# Computed elastic constant C44, birefringence and Debye temperature of crystals that contain chlorine

The table below lists the elastic constant C44, birefringence and Debye temperature of 6 crystals that contain chlorine. All values were calculated with r2SCAN in the unnamed plane-wave code.

```
crystal,structure,C44 (GPa),"birefringence, extraordinary less ordinary index",elastic Debye temperature (K)
Rb2SnCl6,Fm-3m,9.8,0.000,169
KCl,rock salt,6.5,0.000,241
K4I3Cl,Im-3m,4.4,0.000,156
K2Na3Cl5,I4/mmm,9.0,-0.007,277
LaClO,P4/nmm,32.9,-0.059,325
KClO3,R3m,15.4,-0.118,283
```

As a rule, crystals with a higher Debye temperature have a lower birefringence, though the tendency is not strict. LaClO and KClO3 show an exception. The Debye temperature is higher for LaClO (325 K, against 283 K for KClO3), yet the birefringence of LaClO is higher: -0.059 against -0.118.